Calculated lattice parameter a, Debye temperature and formation energy for crystals with the rock-salt structure

The table lists the lattice parameter a, Debye temperature and formation energy of 10 crystals with the rock-salt structure, calculated with AM05 in SIESTA 5.4.2.

```
crystal,a (Å),elastic Debye temperature (K),formation energy (eV/atom)
SnTe,6.343,227.8,-0.296
YP,5.608,436.6,-1.690
SrO,5.149,449.6,-2.871
BaO,5.538,312.2,-2.649
NbN,4.385,615.3,-1.291
NbC,4.449,780.9,-0.652
YAs,5.761,358.6,-1.617
YBi,6.247,217.1,-0.948
YSb,6.124,272.3,-1.206
MgO,4.248,920.0,-2.748
```

No crystal in the table exceeds the Debye temperature of MgO, 920.0 K, and none falls below that of YBi, 217.1 K. For most crystals, the larger the lattice parameter a, the lower the Debye temperature. The trend does not always hold. SnTe has a larger lattice parameter a than YBi (6.343 Å against 6.247 Å), yet its Debye temperature is higher: 227.8 K compared with 217.1 K.